All entries in the table below, the formation energy and volume per atom of 6 crystals of four elements, are results of calculations with LDA performed in VASP.

| crystal | structure | formation energy (eV/atom) | volume per atom (Å³) |
|---|---|---|---|
| Lu2MnAlO6 | P4/mmm | -3.1504 | 9.6 |
| Ta2Nb4C3N3 | P3m1 | -0.9980 | 10.7 |
| NaLaZr2O6 | Amm2 | -3.5349 | 13.6 |
| Al4Ni8BiSb3 | Cm | -0.3300 | 14.2 |
| In2CuAgPt4 | P4/mmm | -0.3529 | 15.4 |
| La2ZnAlAg4 | R-3m | -0.2116 | 20.7 |

In this set, no crystal exceeds La2ZnAlAg4 in volume per atom (20.7 Å³), and none falls below Lu2MnAlO6 (9.6 Å³). As a rule, crystals with a larger volume per atom also tend to have a higher formation energy, though the tendency is not strict. Compare NaLaZr2O6 with Lu2MnAlO6. Although NaLaZr2O6 has the larger volume per atom (13.6 Å³ versus 9.6 Å³), its formation energy of -3.5349 eV/atom is lower than that of Lu2MnAlO6, which is -3.1504 eV/atom. The calculated densities are likely slightly too high, because LDA usually gives volumes slightly smaller than measured.